# Table of volume per atom, band gap and density of states near the Fermi level for crystals of space group C2 that contain tin

For 9 crystals of space group C2 that contain tin, the volume per atom, band gap and density of states near the Fermi level were calculated with PBEsol in VASP. The results follow. The column of mean atomic mass derives from composition alone.

| crystal | volume per atom (Å³) | mean atomic mass (u) | band gap (eV) | DOS within 0.2 eV of the Fermi level (states/eV per atom) |
|---|---|---|---|---|
| Cu5Sn | 12.992 | 72.7 | 0.00 | 0.29 |
| In5Sn | 25.807 | 115.5 | 0.00 | 0.47 |
| Ag5Sn | 17.569 | 109.7 | 0.00 | 0.27 |
| Au5Sn | 17.852 | 183.9 | 0.00 | 0.28 |
| LiAg3Sn2H4 | 14.125 | 57.2 | 0.00 | 0.21 |
| In2AgAuSn6 | 24.755 | 124.7 | 0.00 | 0.40 |
| In4AgAuSn4 | 24.531 | 123.9 | 0.00 | 0.43 |
| InAu4Sn | 19.302 | 170.2 | 0.00 | 0.31 |
| AgAuSn3 | 23.666 | 132.2 | 0.00 | 0.37 |

Crystals with a higher density of states near the Fermi level tend to have a larger volume per atom as well. Cu5Sn and Ag5Sn depart from this. Cu5Sn has the higher density of states near the Fermi level (0.29 states/eV per atom against 0.27 states/eV per atom), yet its volume per atom is smaller (12.992 Å³ against 17.569 Å³). Down the group, the volume per atom rises at every step: Cu5Sn 12.992 Å³, Ag5Sn 17.569 Å³, Au5Sn 17.852 Å³. PBEsol usually underestimates band gaps relative to measurement.